Listed here are 14 crystals of three elements with their density, volume per atom and net spin moment per atom, calculated at the PBEsol level using VASP. The mean atomic mass in the table is not a result of the calculations but follows from the chemical formula.

```
crystal          structure  density (g/cm³)  volume per atom (Å³)  mean atomic mass (u)  net moment per atom (μB)
Co7W3Mo3               R3m            12.96                  12.3                  96.3                      0.14
MnFe2Pt             I4/mmm            11.76                  12.8                  90.4                      2.16
EuZn2Ge2            P4/nmm             7.53                  18.9                  85.6                      1.37
MnAuS2                R-3m             7.98                  16.4                  79.0                      0.00
Eu2Al3Ga              R-3m             6.10                  20.6                  75.8                      2.32
Co2Cu3Ag                Pm             9.62                  12.0                  69.4                      0.50
Co6NiRu               Pmm2             9.92                  10.7                  64.2                      1.18
FeCoNi2              I-4m2             9.12                  10.6                  58.0                      1.35
AlFe6Ge2             P-62m             7.91                  11.8                  56.4                      1.32
LaNiO3                R-3c             7.45                  10.9                  49.1                      0.05
LaMnO3    cubic perovskite             7.10                  11.3                  48.4                      0.68
Li2IrO3               C2/m             5.53                  12.7                  42.3                      0.17
MnCr2O4               C2/m             5.12                  10.3                  31.8                      0.14
ZrVH3                 Cmcm             5.63                   8.6                  29.0                      0.10
```

Where one crystal has a larger volume per atom than another, its mean atomic mass is in most cases higher too. Compared with Co6NiRu, Li2IrO3 has a larger volume per atom, 12.7 Å³ against 10.7 Å³. Its mean atomic mass, however, is lower: 42.3 u for Li2IrO3 and 64.2 u for Co6NiRu. Among these crystals, the volume per atom reaches its maximum of 20.6 Å³ for Eu2Al3Ga and its minimum of 8.6 Å³ for ZrVH3. The volume per atom does not separate MnFe2Pt and Li2IrO3 (12.8 Å³ against 12.7 Å³), but the mean atomic mass does, at 90.4 u and 42.3 u.